## Computed transverse speed of sound, longitudinal speed of sound, shear modulus and lattice parameter a for crystals of space group Pc that contain oxygen

Using MACE with MACE-MPA-0, we computed the transverse speed of sound, longitudinal speed of sound, shear modulus and lattice parameter a of 10 crystals of space group Pc that contain oxygen, and the table reports the results.

| crystal | transverse speed of sound (km/s) | longitudinal speed of sound (km/s) | shear modulus (GPa) | a (Å) |
|---|---|---|---|---|
| NaLiAl2O4 | 4.25 | 7.177 | 46.9 | 5.12 |
| HfVO4 | 2.99 | 6.152 | 66.2 | 5.01 |
| SnSiO4 | 2.80 | 4.596 | 28.1 | 5.58 |
| ZnCdSiGeO6 | 4.03 | 7.321 | 104.3 | 5.09 |
| Li2GeSnN2O2 | 3.19 | 5.472 | 44.9 | 5.27 |
| LuTaO4 | 2.59 | 4.973 | 63.3 | 5.19 |
| HfWO4 | 2.53 | 5.207 | 64.6 | 5.20 |
| HfGeO4 | 3.21 | 6.023 | 83.7 | 4.89 |
| ZrGeO4 | 3.54 | 6.779 | 71.7 | 4.93 |
| Y3InO6 | 3.17 | 6.191 | 56.9 | 5.74 |

Of all entries, NaLiAl2O4 shows the highest transverse speed of sound and HfWO4 the lowest, at 4.25 km/s and 2.53 km/s respectively. Crystals with a higher transverse speed of sound tend to have a higher longitudinal speed of sound as well, although the trend is not strict.

An example that departs from the trend is SnSiO4. Its transverse speed of sound of 2.80 km/s lies above the 2.53 km/s of HfWO4, yet its longitudinal speed of sound is lower: 4.596 km/s against 5.207 km/s. The same kind of deviation appears for Li2GeSnN2O2 relative to HfVO4, since Li2GeSnN2O2 combines a higher transverse speed of sound (3.19 km/s, compared with 2.99 km/s) with a lower longitudinal speed of sound (5.472 km/s, compared with 6.152 km/s). The calculations say nothing about whether all of these crystals can be made, and several of them exist so far only on paper.